# Elastic constant C44, volume per atom, estimated Vickers hardness and Debye temperature across a set of crystals that contain germanium

For 7 crystals that contain germanium, the table gives the elastic constant C44, volume per atom, estimated Vickers hardness and Debye temperature obtained from GFN1-xTB calculations in tblite.

| crystal | C44 (GPa) | volume per atom (Å³) | estimated Vickers hardness (GPa) | elastic Debye temperature (K) |
|---|---|---|---|---|
| GeC3 (P-4m2) | 230.58 | 8.6 | 30.4 | 996 |
| Ge3C (P-4m2) | 49.98 | 18.3 | 7.0 | 377 |
| Ge4C (I-4m2) | 44.90 | 19.2 | 6.6 | 359 |
| Ge7C (P-43m) | 40.51 | 21.3 | 5.5 | 322 |
| Si8GeSn (R3m) | 32.52 | 23.0 | 5.7 | 413 |
| Ge7Sn (P-43m) | 35.34 | 25.2 | 4.5 | 274 |
| Si5Ge4Sn3 (P3m1) | 21.21 | 25.3 | 4.3 | 291 |

The largest volume per atom in the table belongs to Si5Ge4Sn3 (25.3 Å³), the smallest to GeC3 (8.6 Å³). In general, a larger volume per atom goes with a lower elastic constant C44 in this table. Compare Ge7Sn and Si8GeSn. Although the volume per atom of Ge7Sn is larger (25.2 Å³ against 23.0 Å³), its elastic constant C44 (35.34 GPa) is higher than the 32.52 GPa of Si8GeSn.